Table of density of states near the Fermi level and minimum optical phonon frequency for crystals of space group P6_3/mmc

This table covers 8 crystals of space group P6_3/mmc. For each one it gives the density of states near the Fermi level and minimum optical phonon frequency. We calculated these with PBEsol, using the unnamed plane-wave code.

| crystal | DOS within 0.2 eV of the Fermi level (states/eV per atom) | min. optical phonon at Γ (cm⁻¹) |
|---|---|---|
| ZrNi2Sn | 0.68 | 95.23 |
| Nb2SbC | 0.56 | 85.17 |
| SrSnSe3 | 0.45 | −77.99 |
| Al | 0.40 | 84.63 |
| Nb2AsC | 0.36 | 114.90 |
| Al2Re | 0.33 | 102.85 |
| Nb2PC | 0.32 | 125.38 |
| LiGaSb | 0.21 | 42.61 |

ZrNi2Sn has the highest density of states near the Fermi level in the table, at 0.68 states/eV per atom. LiGaSb has the lowest density of states near the Fermi level, at 0.21 states/eV per atom. For these crystals, the minimum optical phonon frequency does not follow the density of states near the Fermi level in any clear way. We can follow one element down its group: Nb2PC 0.32 states/eV per atom, Nb2AsC 0.36 states/eV per atom, Nb2SbC 0.56 states/eV per atom. The density of states near the Fermi level grows from each crystal to the next. In the table, a negative phonon frequency stands for an imaginary frequency. An imaginary frequency means that the structure is not stable in this form.